## Calculated effective electron mass, effective hole mass and density for crystals that contain phosphorus

Calculated with PBEsol in Quantum ESPRESSO 7.5, the effective electron mass, effective hole mass and density of 17 crystals that contain phosphorus are collected in the table below. Unlike the other columns, the mean atomic mass follows directly from the formula.

| crystal | electron mass (mₑ) | mean atomic mass (u) | hole mass (mₑ) | density (g/cm³) |
|---|---|---|---|---|
| Ga2AsP (R3m) | 0.08 | 61 | 0.137 | 4.767 |
| Mg2SiGeP4 (I-4) | 0.40 | 34 | 0.335 | 2.664 |
| Al2Ga2Sb3P (P-4m2) | 0.17 | 74 | 0.131 | 4.616 |
| Ga6As5P (P3m1) | 0.04 | 69 | 0.092 | 5.128 |
| AlIn2AsP2 (I-4m2) | 0.08 | 66 | 0.157 | 4.464 |
| B4P3N (P-43m) | 0.44 | 19 | 0.268 | 3.109 |
| Al3GaAs2P2 (R3m) | 0.33 | 45 | 0.215 | 3.488 |
| AlB2As2P (P3m1) | 0.35 | 38 | 0.309 | 4.030 |
| BaSrHgP2 (Cmc2_1) | 0.15 | 97 | 0.249 | 5.893 |
| Al4GaInP6 (P3m1) | 0.34 | 40 | 0.365 | 3.132 |
| Ca6AsPN2 (Pmn2_1) | 0.40 | 37 | 0.338 | 3.018 |
| NaSrP (P4/nmm) | 0.09 | 47 | 0.175 | 2.444 |
| Al6Sb5P (Pmm2) | 0.22 | 67 | 0.278 | 4.042 |
| Al2BSbP2 (P3m1) | 0.35 | 41 | 0.271 | 3.491 |
| Ga5As3P2 (Imm2) | 0.06 | 64 | 0.142 | 4.883 |
| Li3P (P6/mmm) | 0.38 | 13 | 0.665 | 1.107 |
| Al2GaP2N (I-4m2) | 0.11 | 33 | 0.257 | 3.389 |

Of all entries, BaSrHgP2 reaches the highest density (5.893 g/cm³) and Li3P the lowest (1.107 g/cm³). Crystals with a higher density mostly have a higher mean atomic mass as well. The tendency fails for Al2GaP2N and NaSrP. Although Al2GaP2N has the higher density, 3.389 g/cm³ against 2.444 g/cm³, its mean atomic mass of 33 u is lower than the 47 u of NaSrP. Volume per atom explains why NaSrP is less dense than Al2GaP2N. It is 32.060 Å³ for NaSrP and 16.304 Å³ for Al2GaP2N. With density defined as mean atomic mass over volume per atom, this outweighs the heavier atoms of NaSrP.